The table lists the defect formation energy and maximum gap near the Fermi level of 10 point defects in crystals that contain silicon, calculated with PBEsol in Quantum ESPRESSO 7.5.

\begin{tabular}{lrrrr}
\hline
crystal & crystal structure & defect & defect formation energy (eV) & max. gap near the Fermi level (eV) \\
\hline
SiGe3O8 & C2/m & O vacancy (site 3 of 3), cell of 35 atoms & 4.4 & 2.344 \\
SiC & wurtzite & Si-on-C antisite, cell of 48 atoms & 3.4 & 1.662 \\
SiC3 & P-4m2 & Si-on-C antisite (next to 2 C and 2 Si), +1\% biaxial strain in the (001) plane, cell of 32 atoms & 3.4 & 0.428 \\
BaHg2Si2Se7 & Pc & Ba interstitial, cell of 25 atoms & -3.0 & 0.848 \\
SnSiO4 & Cmmm & O vacancy (4-fold site), cell of 23 atoms & 3.6 & 2.274 \\
Si2CSO & Cc & O vacancy, cell of 29 atoms & 5.0 & 1.884 \\
TiSiO4 & Cmmm & O vacancy (next to 1 Si and 2 Ti), cell of 23 atoms & 4.9 & 1.601 \\
SiGeN2O & Cm & Ge vacancy, cell of 29 atoms & 10.2 & 2.700 \\
CdCu2SiSe4 & I-4 & Cu vacancy (site 2 of 2), cell of 31 atoms & 0.3 & 0.649 \\
Si2GeN4 & Pm & Si vacancy (site 1 of 4), cell of 27 atoms & 11.8 & 2.685 \\
\hline
\end{tabular}

The defect formation energy ranges from −3.0 eV for the Ba interstitial in BaHg2Si2Se7 to 11.8 eV for the Si vacancy in Si2GeN4. Crystals with a higher defect formation energy tend to have a larger maximum gap near the Fermi level.

The tendency does not hold for the Si-on-C antisite in SiC3 and the Ba interstitial in BaHg2Si2Se7. Although the Si-on-C antisite in SiC3 has a higher defect formation energy, 3.4 eV against −3.0 eV, its maximum gap near the Fermi level of 0.428 eV is smaller than the 0.848 eV of the Ba interstitial in BaHg2Si2Se7. The mean defect formation energy is 8.8 eV for the 3 crystals that contain germanium and 2.5 eV for the others. Every defect carries no charge. The reference for exchanged atoms is the pure elements.